Calculated volume per atom and minimum direct gap for crystals that contain germanium

Scope: 9 crystals that contain germanium. Quantities: volume per atom and minimum direct gap. All were calculated with BLYP in SIESTA 5.4.2.

| crystal | volume per atom (Å³) | minimum direct gap (eV) |
|---|---|---|
| SiGeO4 (Cc) | 15.441 | 3.972 |
| TiGeO4 (F-43m) | 23.809 | 3.984 |
| Ga4GeO8 (C2/m) | 11.866 | 1.491 |
| ZrGeO4 (P-4m2) | 11.629 | 0.569 |
| CsRbGeF6 (F-43m) | 20.612 | 5.583 |
| ScTaPd2Ge2 (R3m) | 19.589 | 1.169 |
| SiGeN2O (Cc) | 13.553 | 3.402 |
| HfGeO3 (cubic perovskite) | 14.240 | 1.900 |
| HfGeO4 (P-4m2) | 11.484 | 0.566 |

Sorting by volume per atom roughly sorts by minimum direct gap too. A larger volume per atom mostly means a larger minimum direct gap. Compare ScTaPd2Ge2 and SiGeN2O. Volume per atom: 19.589 Å³ and 13.553 Å³. Minimum direct gap: 1.169 eV and 3.402 eV. So ScTaPd2Ge2 has the larger volume per atom but the smaller minimum direct gap. The minimum direct gap of CsRbGeF6 is the largest in the set (5.583 eV). The minimum direct gap of HfGeO4 is the smallest (0.566 eV).

Expect slightly large volumes from BLYP, and so slightly low densities. Whether each of these crystals can actually be made is not shown by these calculations. Some are known only on paper.